**Maximum shift of a host atom and outward shift of the neighbours of magnesium vacancies**

For 20 magnesium vacancies, the maximum shift of a host atom and outward shift of the neighbours given below were calculated with MACE-MPA-0 using MACE 0.3.16.

| crystal | crystal structure | defect | max. shift of a host atom (Å) | mean outward shift of neighbours (Å) |
|---|---|---|---|---|
| RbMgBO3 | P6_3/mmc | Mg vacancy, cell of 35 atoms | 0.57 | 0.512 |
| MgO | wurtzite | Mg vacancy, cell of 47 atoms | 0.48 | 0.262 |
| MgZn3O4 | Pm | Mg vacancy, cell of 31 atoms | 0.52 | 0.262 |
| Mg3Zn5O8 | Pm | Mg vacancy (site 3 of 3), cell of 31 atoms | 0.44 | 0.227 |
| MgZnO2 | P-4m2 | Mg vacancy, cell of 31 atoms | 0.21 | 0.204 |
| MgO2 | Pa-3 | Mg vacancy, cell of 23 atoms | 0.18 | 0.185 |
| Mg3H3N | Pm-3m | Mg vacancy, cell of 55 atoms | 0.24 | 0.173 |
| MgGeO3 | C2/m | Mg vacancy, cell of 29 atoms | 0.21 | 0.138 |
| Mg2TiGeO6 | R3 | Mg vacancy (site 2 of 2), cell of 39 atoms | 0.17 | 0.124 |
| MgZnSe2 | R-3m | Mg vacancy, cell of 27 atoms | 0.13 | 0.104 |
| CaMgSi | Pnma | Mg vacancy, cell of 23 atoms | 0.20 | 0.086 |
| Mg2MnB6 | C2/m | Mg vacancy, cell of 26 atoms | 0.09 | 0.005 |
| Mg2FeH6 | Fm-3m | Mg vacancy, cell of 35 atoms | 0.08 | −0.004 |
| YMgAg | P-62m | Mg vacancy, cell of 26 atoms | 0.11 | −0.013 |
| Mg2GaNi3 | R-3m | Mg vacancy, cell of 23 atoms | 0.43 | −0.015 |
| Li11Mg | P-6m2 | Mg vacancy, cell of 47 atoms | 0.05 | −0.024 |
| LiMg | Amm2 | Mg vacancy, −1.5% biaxial strain in the (10-10) plane, cell of 31 atoms | 0.08 | −0.033 |
| MgRuSn4 | I4/mcm | Mg vacancy, cell of 23 atoms | 0.11 | −0.065 |
| MgZn2SeS2 | P3m1 | Mg vacancy, cell of 23 atoms | 0.10 | −0.071 |
| MgNiH2 | P4/mmm | Mg vacancy, +1% biaxial strain in the (001) plane, cell of 31 atoms | 0.15 | −0.108 |

Of the crystals listed, the Mg vacancy in RbMgBO3 has the largest maximum shift of a host atom (0.57 Å) and the Mg vacancy in Li11Mg the smallest maximum shift of a host atom (0.05 Å). Crystals with a larger maximum shift of a host atom generally have a larger outward shift of the neighbours. Although the maximum shift of a host atom of the Mg vacancy in MgNiH2 is larger than that of the Mg vacancy in Mg2FeH6 (0.15 Å against 0.08 Å), its outward shift of the neighbours is smaller (−0.108 Å against −0.004 Å). The mean maximum shift of a host atom is 0.35 Å for the 8 crystals that contain oxygen and 0.15 Å for the remainder.